Refractive index, effective electron mass and minimum optical phonon frequency of crystals of space group R3m

The table lists the refractive index, effective electron mass and minimum optical phonon frequency of 9 crystals of space group R3m, calculated with PBE in VASP.

| crystal | long-wavelength refractive index | electron mass (mₑ) | min. optical phonon at Γ (cm⁻¹) |
|---|---|---|---|
| MgAl2O4 | 1.770 | 0.37 | 216.94 |
| MgHfO3 | 1.973 | 0.40 | -66.59 |
| KBrO3 | 1.650 | 0.86 | 66.79 |
| AlBN2 | 2.204 | 0.43 | 304.37 |
| AgNO3 | 1.818 | 0.95 | -160.43 |
| YSc2InN4 | 3.145 | 0.42 | 94.52 |
| MgZnO2 | 1.957 | 0.24 | 120.49 |
| KNO3 | 1.460 | 2.60 | 68.95 |
| NaPSeS | 3.795 | 0.18 | -101.95 |

The highest minimum optical phonon frequency in the table belongs to AlBN2 (304.37 cm⁻¹), the lowest to AgNO3 (-160.43 cm⁻¹). The effective electron mass does not follow the minimum optical phonon frequency in any clear way for these crystals. Imaginary phonon frequencies appear in the table as negative values. Wherever they occur, the structure in its present form is not stable.